Computed values of shear modulus and elastic constant C11 for crystals with the half-Heusler structure

Calculated values of the shear modulus and elastic constant C11 are given below for 10 crystals with the half-Heusler structure. They were obtained with LDA, using SIESTA.

| crystal | shear modulus (GPa) | C11 (GPa) |
|---|---|---|
| ZrCoP | 95.2 | 337.73 |
| TiNiGe | 91.6 | 278.77 |
| TiNiSn | 80.6 | 274.73 |
| VFeSb | 76.1 | 345.88 |
| HfPtSi | 73.7 | 258.83 |
| ZrPtGe | 65.6 | 236.25 |
| YPtBi | 48.0 | 170.14 |
| YPdBi | 44.1 | 151.15 |
| LiCdN | 34.2 | 220.54 |
| ZnGaAu | 10.6 | 117.25 |

At one end of the range lies ZrCoP, with a shear modulus of 95.2 GPa, and at the other end lies ZnGaAu, with a shear modulus of 10.6 GPa. The elastic constant C11 and the shear modulus are broadly related in the same sense, a higher elastic constant C11 usually going with a higher shear modulus. The tendency does not hold for VFeSb and TiNiGe. Here VFeSb has the higher elastic constant C11 (345.88 GPa, against 278.77 GPa for TiNiGe), but its shear modulus, 76.1 GPa, is lower than the 91.6 GPa found for TiNiGe.